With UPET 0.3.1, the maximum zone-centre phonon frequency without LO shift, density and bulk modulus were computed at the PET-OMat-S level for 10 crystals of four elements, which are collected in the following table.

```
crystal              max. phonon at Γ, no LO shift (cm⁻¹)  density (g/cm³)  bulk modulus (GPa)
Hf2PtWSi4 (Pm)                                      405.6           10.810              159.21
ZrMn2Ru4Mo (R-3m)                                   225.3            9.687              209.13
TiNbAl2Ru4 (Pmm2)                                   354.1            8.364              183.80
NbNiWSi6 (I4mm)                                     493.7            6.803              176.02
Ce4MnFe3Si4 (P-4m2)                                 381.1            6.801               80.32
AlIn4AsN4 (Imm2)                                    548.7            6.063              104.89
VSnN2F2 (Pm)                                        767.5            5.298              162.70
AlIn2SbP2 (I4mm)                                    297.1            5.146               56.13
Ti5Nb2NiSi8 (Pm)                                    440.0            4.924              135.31
Al4Ga3Sb5As2 (R3m)                                  324.0            4.489               49.71
```

The highest bulk modulus in the table is found for ZrMn2Ru4Mo (209.13 GPa), the lowest for Al4Ga3Sb5As2 (49.71 GPa). In general, a higher bulk modulus goes with a higher density in this table, although the relation does not hold for every pair. Against this tendency, the density of TiNbAl2Ru4 (8.364 g/cm³) is lower than that of Hf2PtWSi4 (10.810 g/cm³), even though the bulk modulus of TiNbAl2Ru4 (183.80 GPa) is higher than that of Hf2PtWSi4 (159.21 GPa). When the table is divided into the 4 crystals that contain aluminium and the rest, mean values of the bulk modulus of 98.63 GPa and 153.78 GPa are found.